# Electronic permittivity and effective electron mass of crystals that contain oxygen

For 9 crystals that contain oxygen, the table gives electronic permittivity and effective electron mass as calculated with LDA in Quantum ESPRESSO. The crystal structures were relaxed beforehand with another method, PBEsol. Unlike the other columns, the mean atomic mass comes from the formula, not from the calculations.

```
crystal  structure  electronic relative permittivity  electron mass (mₑ)  mean atomic mass (u)
SiO2        rutile                              3.47                 0.5                    20
CaO2        I4/mmm                              3.51                 1.3                    24
SiGeO4        Cmmm                              3.90                 0.4                    27
MgZnO2        P3m1                              3.80                 0.2                    30
GeO2        rutile                              4.43                 0.2                    35
SrO2        I4/mmm                              3.36                 0.6                    40
Y2O3         P-3m1                              4.48                 0.8                    45
BaTiO3        P4mm                              6.20                 0.6                    47
BaTiO3        Amm2                              6.02                 0.7                    47
```

The electronic permittivity and the mean atomic mass tend to rise together: a crystal whose electronic permittivity is higher usually has a higher mean atomic mass. SiGeO4 runs against this: its electronic permittivity is higher than that of SrO2 (3.90 against 3.36), yet its mean atomic mass, 27 u, is lower than the 40 u of SrO2.